Calculated density and mean nearest-neighbour distance for crystals of three elements

For 8 crystals of three elements, the density and mean nearest-neighbour distance were calculated with MACE-MPA-0+D3(BJ) using MACE 0.3.16, and the results are collected below. Keep in mind that the mean atomic mass comes straight from the formula, not from the calculations.

```
crystal,density (g/cm³),mean atomic mass (u),mean nearest-neighbour distance (Å)
AuSO3 (P2_1/m),6.381,55.41,1.67
KTaO3 (cubic perovskite),6.911,53.61,2.17
LiInO2 (I4_1/amd),5.848,38.44,2.18
Y2InN3 (Immm),6.686,55.78,2.39
SrCaO2 (P-3m1),4.313,39.92,2.48
WMoSe4 (P-3m1),8.049,99.28,2.54
Sn5Se7S3 (Cm),5.606,82.84,2.65
Sr4Bi2O (I4/mmm),6.043,112.06,2.86
```

The mean atomic mass mostly rises along with the mean nearest-neighbour distance. LiInO2 does not fit this tendency. Its mean nearest-neighbour distance is larger than that of AuSO3 (2.18 Å against 1.67 Å), yet its mean atomic mass is lower (38.44 u against 55.41 u). Sr4Bi2O has the largest mean nearest-neighbour distance in the table, at 2.86 Å, and AuSO3 the smallest, at 1.67 Å.